### Calculated effective hole mass, lattice parameter a and band gap for crystals of space group P3m1

The effective hole mass, lattice parameter a and band gap below were calculated for 17 crystals of space group P3m1 with PW91, using SIESTA. The PW91 band gaps should be read as underestimates, since they are usually smaller than measured.

```
crystal,hole mass (mₑ),a (Å),band gap (eV)
Al2InAsP2,0.245,4.0681,1.495
ScGaSb2,0.122,4.4946,0.385
Al6SbAs2P3,0.283,4.0393,0.446
ScGaN2,0.660,3.3779,2.247
Cd6SeS5,0.398,4.2072,0.860
AlGa2N3,0.463,3.1903,2.216
CdZnS2,0.404,4.0253,1.429
Si2SnC3,0.473,3.2827,0.723
Zn6SeS5,0.445,3.8714,1.742
AlInB2N4,0.814,2.9731,0.903
ScGaAs2,0.175,4.1836,0.737
GaAl3N4,0.697,3.1566,3.235
Mg2AsI,0.279,4.1910,1.506
Mg3TeSeS,0.479,4.3108,1.485
SrGaSiH,0.403,4.2070,0.422
ScGaP2,0.308,4.0247,1.042
Mg3CdO4,1.123,3.3942,1.203
```

The largest effective hole mass belongs to Mg3CdO4 at 1.123 mₑ, the smallest effective hole mass to ScGaSb2 at 0.122 mₑ. A larger lattice parameter a tends to go with a smaller effective hole mass.

Mg3TeSeS and ScGaP2 are an exception. With 4.3108 Å against 4.0247 Å, Mg3TeSeS has the larger lattice parameter a, yet its effective hole mass of 0.479 mₑ is larger than the 0.308 mₑ of ScGaP2. Of the crystals, 4 contain arsenic. Their mean effective hole mass is 0.245 mₑ, against 0.522 mₑ for the others. ScGaN2 and Mg3CdO4 have nearly the same lattice parameter a (3.3779 Å and 3.3942 Å) but clearly different effective hole mass: 0.660 mₑ against 1.123 mₑ.